## Crystals of two elements and their calculated Fermi velocity and net spin moment per atom

The entries in the table are the Fermi velocity and net spin moment per atom of 10 crystals of two elements, computed with PBEsol in Elk. Before these calculations, the structures were relaxed with a different method, PBE. The mean atomic mass is simply obtained from the formula, whereas the other values come from the calculations.

```
crystal               mean atomic mass (u)  mean Fermi velocity (×10⁵ m/s)  net moment per atom (μB)
TbBi (rock salt)                     184.0                             0.4                     2.936
MnTe (NiAs type)                      91.3                             2.8                     0.000
FePd (CsCl type)                      81.1                             2.2                     0.000
FeRh (CsCl type)                      79.4                             3.0                     2.110
Cu2Ru (antifluorite)                  76.1                             2.3                     0.576
FeCu2 (fluorite)                      61.0                             3.3                     0.981
FeNi (CsCl type)                      57.3                             2.6                     1.761
AlNi3 (Cu3Au type)                    50.8                             2.3                     0.179
TiSi2 (fluorite)                      34.7                             3.3                     0.000
CrH2 (fluorite)                       18.0                             3.2                     0.231
```

If the crystals are sorted by net spin moment per atom, their mean atomic mass shows no clear pattern.